Computed minimum direct gaps for crystals of three elements

This memo covers 14 crystals of three elements. Their minimum direct gaps come from G0W0@PBE calculations run in VASP 6.6.1 and are given in the table that follows. Keep in mind that the geometries come from an earlier relaxation with PBEsol. The mean atomic mass in the table is not a calculated result. It follows directly from the formula.

| crystal | structure | minimum direct gap (eV) | mean atomic mass (u) |
|---|---|---|---|
| Al2InP3 | P3m1 | 2.7 | 44 |
| ScNbO4 | P-4m2 | 3.3 | 34 |
| GaAlSb2 | R3m | 0.9 | 85 |
| AlInO3 | R32 | 4.6 | 38 |
| MgAgF3 | cubic perovskite | 5.8 | 38 |
| ScInN2 | R3m | 2.0 | 47 |
| Sc2AlN3 | I-4m2 | 3.5 | 26 |
| Al3As2P | P3m1 | 3.0 | 44 |
| BaTiO3 | Pm | 3.9 | 47 |
| ScAl3O6 | P-3m1 | 6.5 | 22 |
| HfTiO4 | P4/nbm | 4.8 | 48 |
| MgZnSe2 | R3m | 2.9 | 62 |
| TlPbI3 | cubic perovskite | 1.8 | 158 |
| AlTlSe2 | I4/mcm | 1.1 | 97 |

The table shows an inverse tendency between mean atomic mass and minimum direct gap. A higher mean atomic mass mostly comes with a smaller minimum direct gap. When HfTiO4 and ScNbO4 are compared, the tendency is reversed: HfTiO4 has the higher mean atomic mass, 48 u against 34 u, yet its minimum direct gap is larger, 4.8 eV against 3.3 eV. A second exception is MgAgF3, which has a higher mean atomic mass than Sc2AlN3 (38 u against 26 u), yet its minimum direct gap is larger than that of Sc2AlN3 (5.8 eV against 3.5 eV). The minimum direct gap spans a range from 0.9 eV for GaAlSb2 up to 6.5 eV for ScAl3O6. For the 5 crystals that contain oxygen, the mean minimum direct gap comes to 4.6 eV. For all others it comes to 2.6 eV.